We calculated the surface energy, maximum atomic spin moment and density of states near the Fermi level of 10 films that contain aluminium with PBE, running VASP, and the values are set out in the table below.

| crystal | crystal structure | film | surface energy (J/m²) | max. spin moment of an atom (μB) | DOS within 0.2 eV of the Fermi level (states/eV per atom) |
|---|---|---|---|---|---|
| MnCrAlSb(001) | P2_1 | 5.0 Å | 0.89 | 3.38 | 0.86 |
| MnAlAu2(110) | Heusler | 6.8 Å | 0.96 | 4.04 | 0.50 |
| Mn2AlSb(001) | P2_1 | 9.9 Å | 0.98 | 3.42 | 0.66 |
| AlCo(10-11) | R-3m | 7.0 Å | 1.25 | 1.38 | 0.71 |
| AlCoNi(110) | half-Heusler | 5.8 Å | 1.42 | 1.33 | 1.29 |
| AlCo2Cu2(001) | I4/mmm | 21.9 Å | 1.52 | 0.88 | 1.07 |
| MnAl2Ni(110) | P4/mmm | 7.9 Å | 1.75 | 3.03 | 0.54 |
| AlFe(110) | CsCl type | 10.2 Å | 1.94 | 1.97 | 1.02 |
| AlCo2Ni(100) | I4/mmm | 5.3 Å | 2.21 | 1.46 | 1.35 |
| NbMn2Al(110) | Heusler | 6.4 Å | 2.23 | 2.58 | 0.93 |

The values of the maximum atomic spin moment spanned the range between AlCo2Cu2(001), with 0.88 μB, and MnAlAu2(110), with 4.04 μB. Where the density of states near the Fermi level was higher, the maximum atomic spin moment was mostly smaller.

An exception was found in AlFe(110) and AlCo(10-11). Although the density of states near the Fermi level was higher for AlFe(110) (1.02 states/eV per atom) than for AlCo(10-11) (0.71 states/eV per atom), the maximum atomic spin moment of AlFe(110) was larger: 1.97 μB against 1.38 μB. Averaged over the 5 crystals that contain manganese, the maximum atomic spin moment came to 3.29 μB, against 1.40 μB for the remaining crystals.